The numbers in this table are calculated, not measured: maximum atomic spin moments for 10 crystals that contain carbon, from LDA runs in FLEUR MaX-R8.1. Structures come from an earlier relaxation with PBEsol. Mean atomic mass comes straight from the formula, not from the calculations. One caveat: calculations of this type can't tell whether all of these crystals can be made, and some are only on paper.

| crystal | structure | mean atomic mass (u) | max. spin moment of an atom (μB) |
|---|---|---|---|
| TiCrCN | Pmmm | 31.47 | 1.8 |
| TiCrCN | R3m | 31.47 | 0.5 |
| Mn3AlC | Pm-3m | 40.76 | 1.1 |
| ZrVCN | P3m1 | 42.05 | 0.0 |
| NbCrCN | P4/mmm | 42.73 | 2.0 |
| Ta2NbCr3C6 | Pmmm | 56.91 | 1.6 |
| HfCrCN | R3m | 64.13 | 1.7 |
| Hf4TiCrC2N4 | Amm2 | 74.49 | 2.2 |
| TiTa2CN2 | P-6m2 | 74.97 | 0.0 |
| HfCrC | P3m1 | 80.83 | 0.0 |

The 7 crystals that contain chromium have a mean maximum atomic spin moment of 1.4 μB. For the others the mean is 0.4 μB. Maximum atomic spin moment and mean atomic mass look unrelated in this set, at least as far as we can tell from the table.